Here we look at 10 films with (11-20) faces that contain tellurium. Their ionisation energy and minimum direct gap were calculated in VASP 6.6.1 with r2SCAN, and the table below shows the results. The crystal structures used here had been relaxed beforehand with PBEsol.

```
crystal,crystal structure,film,ionisation energy (eV),minimum direct gap (eV)
NiTeSe(11-20),P3m1,3.7 Å,4.441,0.7
Ge3TeSeS(11-20),P3m1,9.9 Å,4.754,0.6
GeTe(11-20),R3m,6.2 Å,4.861,0.8
AgInTe2(11-20),P3m1,9.1 Å,5.330,1.2
HgCdTe2(11-20),P3m1,9.2 Å,5.420,1.5
Mg3Te2S(11-20),P3m1,10.9 Å,5.954,2.9
HfTeO(11-20),P3m1,7.1 Å,5.921,1.9
Cd2TeSe(11-20),P3m1,8.9 Å,5.832,2.0
Zn4TeS3(11-20),P3m1,5.9 Å,5.896,2.6
MgHgTeSe(11-20),R3m,11.1 Å,5.578,1.3
```

If you plot the ionisation energy against the minimum direct gap, most points follow a rising trend, so a larger minimum direct gap usually means a higher ionisation energy. Contrary to this tendency, NiTeSe(11-20) has a larger minimum direct gap than Ge3TeSeS(11-20) (0.7 eV against 0.6 eV), while its ionisation energy is lower (4.441 eV against 4.754 eV).